Below are calculated change in volume per atom, distance to the site's neighbours and substitution energy for 8 ruthenium-doped crystals. The method throughout is PET-OMAD-S, and the code is UPET.

| crystal | crystal structure | defect | change in volume (%) | mean distance to neighbours (Å) | substitution energy (eV) |
|---|---|---|---|---|---|
| InP | wurtzite | Ru-doped, cell of 48 atoms | -1.3 | 2.264 | 1.623 |
| MoP2 | Cmc2_1 | Ru-doped, cell of 36 atoms | -0.3 | 2.474 | 0.853 |
| IrGe4 | P3_121 | Ru-doped, cell of 30 atoms | -0.2 | 2.515 | 0.312 |
| NiPtIr2Si4 | Pm | Ru-doped, cell of 32 atoms | -0.4 | 2.593 | 0.294 |
| Rh2IrSn | I4/mmm | Ru-doped, cell of 32 atoms | -0.1 | 2.758 | 0.074 |
| Ir | fcc | Ru-doped, cell of 27 atoms | -0.2 | 2.692 | -0.108 |
| LuOs3B2 | P6/mmm | Ru-doped, cell of 36 atoms | -0.1 | 2.165 | -0.393 |
| AgOsS3 | R3c | Ru-doped, cell of 30 atoms | -0.1 | 2.376 | -0.483 |

The change in volume per atom and the substitution energy mostly move in opposite directions here, with a few crystals out of step. An exception to watch for is Ru-doped MoP2. Its change in volume per atom of -0.3 % is above the -0.4 % of Ru-doped NiPtIr2Si4, and still its substitution energy (0.853 eV) is higher than that of Ru-doped NiPtIr2Si4 (0.294 eV). We treat the defects as neutral, and the defect energies are given for exchange of atoms with the pure elements.